For 16 films that contain silicon, the table gives the band gap, ionisation energy and electron affinity as calculated with LDA. The calculations were run in CP2K 2026.2.

```
crystal           crystal structure                    film  band gap (eV)  ionisation energy (eV)  electron affinity (eV)
TiSiO4(100)                    Cmmm                  15.6 Å            0.8                   7.819                    6.98
SiGe5(100)                     Imm2         4.0 Å, H-capped            2.2                   4.643                    2.49
SiC(10-10)                 wurtzite         8.0 Å, H-capped            2.9                   4.943                    2.03
SiGe2Pb(11-20)                 P3m1                   4.2 Å            0.4                   4.960                    4.57
SiGe(001)                      Pmma        11.0 Å, H-capped            1.1                   4.549                    3.48
Si15P2N18(0001)                   –   7 Å, P at the surface            1.4                   6.108                    4.70
SiGeO4(100)                 P-42_1m                   6.5 Å            3.2                   8.867                    5.63
SnSiO4(010)                    Cmmm                  16.1 Å            1.7                   7.615                    5.91
Si2Ge(11-20)                   P3m1         3.9 Å, H-capped            2.2                   4.918                    2.75
Si5Ge(11-20)                   P3m1         3.9 Å, H-capped            2.1                   5.008                    2.88
SiGeN2O(100)                   P2_1                  19.1 Å            3.3                   7.138                    3.80
Si3Se2O4(100)                     –  8 Å, Se at the surface            3.8                   5.871                    2.06
Si15As2N18(0001)                  –  7 Å, As at the surface            1.1                   5.474                    4.34
CdSiN2(010)                  Pna2_1                  13.3 Å            1.6                   5.992                    4.40
Si2Ge2SnC(100)                 Imm2                   3.6 Å            0.9                   4.990                    4.06
Si3N4(0001)                  P6_3/m                   5.8 Å            2.5                   6.548                    4.06
```

Of the crystals in the table, SiGeO4(100) has the highest ionisation energy, at 8.867 eV, and SiGe(001) has the lowest, at 4.549 eV. The ionisation energy mostly follows the electron affinity, so that a larger electron affinity tends to come with a higher ionisation energy. This does not hold for SiGe2Pb(11-20) and SiGeN2O(100). Although SiGe2Pb(11-20) has the larger electron affinity of the two (4.57 eV against 3.80 eV), its ionisation energy is lower, at 4.960 eV against 7.138 eV. Taken together, the 5 crystals in the table that contain oxygen have a mean ionisation energy of 7.462 eV. For the other crystals, the mean is 5.285 eV.